A comparison of mean nearest-neighbour distance and formation energy in crystals that contain sulfur

Listed below are the mean nearest-neighbour distance and formation energy of 13 crystals that contain sulfur, as obtained from calculations at the LDA level with CP2K.

| crystal | mean nearest-neighbour distance (Å) | formation energy (eV/atom) |
|---|---|---|
| ScNi6TeC2S (Pm) | 1.976 | -0.15 |
| Na2Mg2CS (P4mm) | 2.397 | -0.12 |
| Ge2Bi2Te3S2 (Cm) | 2.646 | -0.14 |
| In8Se7S (P3m1) | 2.614 | -0.51 |
| Zn3Cd2Se2S3 (R3m) | 2.374 | -0.71 |
| CrSBr (Pmmn) | 2.382 | -0.97 |
| MgZn3S4 (R3m) | 2.311 | -1.05 |
| Pb2SeS (Pmmn) | 2.917 | -0.56 |
| SnS2 (Pa-3) | 2.560 | -0.28 |
| SnPb2TeS2 (C2/c) | 2.879 | -0.44 |
| SnPb3Te3S (P4/mmm) | 3.019 | -0.36 |
| Cd3Hg3SeS5 (Cm) | 2.526 | -0.45 |
| GeBi2Te3S (R3m) | 2.913 | -0.19 |

Among the crystals in the table, Na2Mg2CS has the highest formation energy, at -0.12 eV/atom, and MgZn3S4 has the lowest formation energy, at -1.05 eV/atom. For the crystals listed, mean nearest-neighbour distance and formation energy appear to be unrelated, at least in any clear way.